For 13 crystals of space group P3m1, we collect here the mean nearest-neighbour distance, elastic constant C11, elastic constant C33 and elastic constant C44 as calculated with SevenNet-l3i5 using SevenNet 0.13.0.

\begin{tabular}{lrrrr}
\hline
crystal & mean nearest-neighbour distance (Å) & C11 (GPa) & C33 (GPa) & C44 (GPa) \\
\hline
HgPbTe2 & 2.96 & 33.40 & 43.0 & 1 \\
Al3Ni2Cu3Pd4 & 2.50 & 208.73 & 258.3 & 5 \\
CsRbGeF6 & 2.12 & 36.59 & 11.9 & 6 \\
GeSnPbC & 2.40 & 85.38 & 76.5 & 7 \\
MgCd2S3 & 2.52 & 78.15 & 82.4 & 14 \\
GaIn2Te2Se & 2.99 & 67.64 & 58.5 & 23 \\
AlCo2Ag2P & 2.37 & 170.68 & 77.4 & 27 \\
Si5Sn & 2.42 & 121.97 & 127.7 & 34 \\
CoPt2W2Si4 & 2.43 & 199.34 & 234.1 & 47 \\
LaLuO3 & 2.29 & 191.54 & 139.9 & 56 \\
TiMoC & 2.10 & 310.26 & 352.3 & 80 \\
FeW3B8 & 1.91 & 475.72 & 605.4 & 84 \\
Si7GeC8 & 1.90 & 393.62 & 447.2 & 106 \\
\hline
\end{tabular}

There is a general trend for the elastic constant C33 to be higher where the elastic constant C11 is higher. CsRbGeF6 does not fit this tendency: its elastic constant C11 is higher than that of HgPbTe2 (36.59 GPa against 33.40 GPa), yet its elastic constant C33 is lower (11.9 GPa against 43.0 GPa). Of all entries, FeW3B8 shows the highest elastic constant C33, 605.4 GPa, and CsRbGeF6 the lowest, 11.9 GPa.